### Computed gap between filled and empty levels and maximum atomic spin moment of antimony-doped crystals

Given below: gap between filled and empty levels and maximum atomic spin moment of 16 antimony-doped crystals. All values were calculated with PBE, using SIESTA. All structures were first relaxed with PBEsol.

| crystal | crystal structure | defect | gap between filled and empty levels (eV) | max. spin moment of an atom (μB) |
|---|---|---|---|---|
| MgTe | wurtzite | Sb-doped, cell of 36 atoms | 0.00 | 0.483 |
| CdTe | zinc blende | Sb-doped, cell of 32 atoms | 0.00 | 0.337 |
| Mg3Al2O6 | R3m | Sb-doped, cell of 44 atoms | 0.00 | 0.404 |
| ScInSi2O7 | C2 | Sb-doped, cell of 33 atoms | 0.09 | 0.274 |
| InCo3SnS2 | R-3m | Sb-doped, cell of 28 atoms | 0.00 | 0.094 |
| GeSe2 | Fdd2 | Sb-doped, cell of 36 atoms | 0.11 | 0.270 |
| CrGeTe3 | – | Sb-doped, sheet, cell of 30 atoms | 0.13 | 2.966 |
| Si3N4 | P31c | Sb-doped, cell of 28 atoms | 0.15 | 0.302 |
| Zn6TeSeS4 | P3m1 | Sb-doped, cell of 36 atoms | 0.00 | 0.516 |
| Si3GeO8 | C2 | Sb-doped, cell of 24 atoms | 0.61 | 0.334 |
| LuScSi2O7 | C2 | Sb-doped, cell of 44 atoms | 0.33 | 0.276 |
| SiO2 | Fddd | Sb-doped, cell of 36 atoms | 0.73 | 0.351 |
| Na2GeO3 | Cmc2_1 | Sb-doped, cell of 36 atoms | 0.16 | 0.255 |
| CaGeN2 | I-42d | Sb-doped, cell of 32 atoms | 0.00 | 0.149 |
| Hg3Te2Br2 | I2_13 | Sb-doped, cell of 28 atoms | 0.18 | 0.381 |
| Ga2CdS4 | I-4 | Sb-doped, cell of 35 atoms | 0.38 | 0.510 |

Mean gap between filled and empty levels: 0.38 eV for the 5 crystals that contain silicon, 0.09 eV for the rest. The maximum atomic spin moment does not follow the gap between filled and empty levels in any clear way.